# Table of volume per atom and Young's modulus for crystals of space group Pmm2

Listed below are 18 crystals of space group Pmm2 with their volume per atom and Young's modulus, all calculated with PET-OMat-S using UPET 0.3.1.

| crystal | volume per atom (Å³) | Young's modulus (GPa) |
|---|---|---|
| TaNb2VN4 | 10.5 | 523.85 |
| MnFeNi5Ru | 11.5 | 234.57 |
| Co3Ni2Ru3 | 11.8 | 303.61 |
| Fe2CoCu3Pt2 | 12.9 | 171.25 |
| MnFeNiPt | 13.1 | 164.57 |
| CrNiAs | 13.5 | 58.93 |
| Ti2TaWSi4 | 15.3 | 127.27 |
| Nb4Zn3Ga6Si3 | 15.5 | 180.94 |
| Ta3NbP4 | 16.0 | 307.04 |
| Cu3Ag3Sn2 | 17.1 | 47.42 |
| Ti4Al2BiSb | 18.5 | 98.90 |
| Cu3Ag3Bi2 | 19.0 | 59.28 |
| Sr2Cu2SiGe | 23.3 | 62.52 |
| AlGaIn2As2P2 | 24.9 | 85.77 |
| Ga4SbAs3 | 25.3 | 87.14 |
| Sr2Mn2SiGe | 25.4 | 46.69 |
| AlIn3SbAsP2 | 28.0 | 72.71 |
| CdHgTeSe | 33.5 | 36.52 |

- The Young's modulus tends to fall as the volume per atom rises across the table.
- An exception appears when Ti4Al2BiSb is compared with CrNiAs. With a volume per atom of 18.5 Å³ against 13.5 Å³, Ti4Al2BiSb has the larger volume per atom, while its Young's modulus (98.90 GPa) is higher than that of CrNiAs (58.93 GPa).
- The tendency likewise fails for Ga4SbAs3 and Cu3Ag3Sn2. With 25.3 Å³, Ga4SbAs3 exceeds Cu3Ag3Sn2 (17.1 Å³) in volume per atom, yet the Young's modulus of Ga4SbAs3 (87.14 GPa) is higher than that of Cu3Ag3Sn2 (47.42 GPa).
- Of all entries, TaNb2VN4 has the highest Young's modulus (523.85 GPa) and CdHgTeSe the lowest Young's modulus (36.52 GPa).
- The 3 crystals that contain niobium have a mean Young's modulus of 337.28 GPa. The others have a mean Young's modulus of 110.48 GPa.